# Minimum direct gaps for crystals of space group P-3m1

Calculations with TASK in GPAW gave the minimum direct gaps shown here. The table contains 9 crystals of space group P-3m1. These calculations start from structures relaxed with PBEsol. The mean atomic mass follows directly from the formula of each crystal.

| crystal | minimum direct gap (eV) | mean atomic mass (u) |
|---|---|---|
| Pb3Se2S | 1.22 | 135 |
| SrMg2Sb2 | 3.13 | 76 |
| CaCd2P2 | 1.98 | 65 |
| CaZn2As2 | 1.45 | 64 |
| Rb2CuSbCl6 | 2.37 | 57 |
| Ba3ZrTi2O9 | 3.16 | 50 |
| CaMg2As2 | 3.50 | 48 |
| CaZn2P2 | 2.01 | 47 |
| Sr3ZrTi2O9 | 3.36 | 40 |

As a rule, a larger minimum direct gap comes with a lower mean atomic mass. The trend is clear but not strict. Against the trend, the mean atomic mass of SrMg2Sb2 is higher than that of CaZn2As2, at 76 u against 64 u. This holds although the minimum direct gap of SrMg2Sb2 is larger, at 3.13 eV against 1.45 eV. Among these crystals, the minimum direct gap is largest for CaMg2As2 (3.50 eV). It is smallest for Pb3Se2S (1.22 eV).